Calculated longitudinal speed of sound, mean nearest-neighbour distance and Young's modulus of crystals that contain indium

Listed below are the longitudinal speed of sound, mean nearest-neighbour distance and Young's modulus of 14 crystals that contain indium. None of the values is taken from experiment: each was calculated with MACE-MPA-0, with MACE 0.3.16 used for the runs.

| crystal | longitudinal speed of sound (km/s) | mean nearest-neighbour distance (Å) | Young's modulus (GPa) |
|---|---|---|---|
| ScIn3 (Cu3Au type) | 3.611 | 3.207 | 66.02 |
| Mg2GaIn2Hg (Pm) | 2.636 | 2.967 | 16.93 |
| InNi2Sn (Heusler) | 3.763 | 2.739 | 44.61 |
| ScGaInAs3 (I4mm) | 4.177 | 2.670 | 78.36 |
| In4AsP3 (P-43m) | 4.589 | 2.602 | 69.59 |
| In2Ni3Au (I4mm) | 3.428 | 2.559 | 52.89 |
| In5P4N (R3m) | 4.749 | 2.455 | 75.36 |
| Al3In2As2P3 (Cm) | 5.656 | 2.433 | 89.79 |
| In5P3N2 (R3m) | 4.730 | 2.338 | 80.40 |
| Ga3InB2P6 (C2) | 5.739 | 2.147 | 106.04 |
| GaIn2N3 (Cm) | 5.629 | 2.058 | 158.69 |
| Sc2InCu3O6 (C2/m) | 5.911 | 1.926 | 100.19 |
| ScAl6Ga4InN12 (P1) | 7.954 | 1.924 | 234.40 |
| AlGaIn2O6 (Imm2) | 5.858 | 1.875 | 101.37 |

As a rule, though not without exceptions, the mean nearest-neighbour distance is smaller for those crystals whose longitudinal speed of sound is higher. An exception to this is found in InNi2Sn and In2Ni3Au. The longitudinal speed of sound of InNi2Sn is higher (3.763 km/s against 3.428 km/s), yet its mean nearest-neighbour distance is larger, at 2.739 Å compared with 2.559 Å. For the 3 crystals that contain aluminium, the longitudinal speed of sound averages 6.489 km/s. The remaining crystals average 4.451 km/s.